Change in volume per atom, distance to the site's neighbours and density of states near the Fermi level of point defects in crystals that contain tin

Using VASP 6.6.1 with r2SCAN+rVV10, the change in volume per atom, distance to the site's neighbours and density of states near the Fermi level were calculated for 16 point defects in crystals that contain tin. The table below shows what came out.

| crystal | crystal structure | defect | change in volume (%) | mean distance to neighbours (Å) | DOS within 0.4 eV of the Fermi level (states/eV per atom) |
|---|---|---|---|---|---|
| TiSnSe4 | P-3m1 | 25% Bi | 3.4 | 3.2510 | 0.417 |
| SiSnTe | P4/nmm | Br-doped, cell of 24 atoms | -0.1 | 3.0920 | 0.358 |
| Sn3Te4 | R-3m | As-doped, cell of 28 atoms | -0.7 | 2.9906 | 0.458 |
| AuSn4 | Ccce | 16.7% Ag | 0.4 | 2.8919 | 0.368 |
| TaSnSe4 | P2/m | Bi-doped, cell of 24 atoms | 1.3 | 2.8615 | 0.292 |
| NbW2SnS8 | P-6m2 | Te-doped, cell of 36 atoms | 2.2 | 2.7908 | 0.213 |
| CuAuSn2 | R3 | Ag-doped, cell of 24 atoms | 0.0 | 2.7805 | 0.319 |
| PtSnSe4 | P-3m1 | Sb-doped, cell of 24 atoms | 0.3 | 2.7562 | 0.168 |
| WSnSe4 | P-6m2 | Ta-doped, cell of 24 atoms | 0.3 | 2.6195 | 0.248 |
| SiSn | R-3m | 25% Al | -5.6 | 2.5967 | 0.201 |
| WSnSe2S2 | P3m1 | Mo-doped, cell of 24 atoms | 0.0 | 2.5324 | 0.147 |
| GeSn | Pm | 25% P | -1.8 | 2.5225 | 0.174 |
| Hf2SnC | P6_3/mmc | 25% Y | 6.2 | 2.4510 | 0.324 |
| SnO | P4/nmm | 25% N, +1.2% biaxial strain in the (001) plane | -0.8 | 2.1755 | 0.190 |
| Si4SnC | P3m1 | B-doped, −1.6% biaxial strain in the (0001) plane, cell of 24 atoms | 0.7 | 2.1432 | 0.166 |
| CuSn3O4 | P4mm | 16.7% Al | -0.6 | 1.8427 | 0.093 |

The density of states near the Fermi level and the distance to the site's neighbours tend to go together here. In most cases, a crystal whose density of states near the Fermi level is higher also has a distance to the site's neighbours that is larger, although there can be exceptions. We can see an exception when we compare Hf2SnC with 25% Y with Sb-doped PtSnSe4. Hf2SnC with 25% Y has the higher density of states near the Fermi level (0.324 states/eV per atom against 0.168 states/eV per atom), and yet its distance to the site's neighbours of 2.4510 Å is smaller than the 2.7562 Å of Sb-doped PtSnSe4. Let us look at one more case that does not follow the pattern. For SnO with 25% N the density of states near the Fermi level is 0.190 states/eV per atom and for Mo-doped WSnSe2S2 it is 0.147 states/eV per atom, so SnO with 25% N has the higher density of states near the Fermi level. Even so, its distance to the site's neighbours of 2.1755 Å is smaller than the value of 2.5324 Å for Mo-doped WSnSe2S2. The distance to the site's neighbours spans a range from 1.8427 Å for CuSn3O4 with 16.7% Al up to 3.2510 Å for TiSnSe4 with 25% Bi. These are the smallest and largest values in the table. It is instructive to compare Sb-doped PtSnSe4 with B-doped Si4SnC. Their density of states near the Fermi level is almost the same (0.168 states/eV per atom and 0.166 states/eV per atom), yet the distance to the site's neighbours is 2.7562 Å for Sb-doped PtSnSe4 and 2.1432 Å for B-doped Si4SnC.